Table entries give the work function and density of states near the Fermi level for 12 films with (10-10) faces. These values come from PBEsol calculations carried out in PySCF.

| crystal | crystal structure | film | work function (eV) | DOS within 0.2 eV of the Fermi level (states/eV per atom) |
|---|---|---|---|---|
| TiReSi(10-10) | – | 8 Å, Re at the surface | 4.682 | 0.766 |
| Al(10-10) | hcp | 4.9 Å | 4.474 | 0.475 |
| AlAg(10-10) | R-3m | 6.7 Å | 4.314 | 0.313 |
| In3Ag2(10-10) | P-3m1 | 12.2 Å | 4.224 | 0.470 |
| Pd3Te4Se2(10-10) | – | 10 Å, Se at the surface | 5.312 | 0.433 |
| Ti2ReWSi2(10-10) | – | 8 Å, W at the surface | 4.664 | 0.876 |
| Pd3Te4S2(10-10) | – | 10 Å, S at the surface | 5.552 | 0.538 |
| IrSn(10-10) | NiAs type | 13.8 Å | 4.615 | 0.471 |
| MoP(10-10) | NiAs type | 11.1 Å | 5.017 | 0.509 |
| WMoGe2(10-10) | P-3m1 | 8.2 Å | 4.465 | 0.707 |
| SiC(10-10) | NiAs type | 7.4 Å | 6.048 | 0.423 |
| Hf(10-10) | hcp | 8.2 Å | 4.073 | 1.272 |

The work function ranges from 4.073 eV for Hf(10-10) to 6.048 eV for SiC(10-10). The work function does not follow the density of states near the Fermi level in any evident way.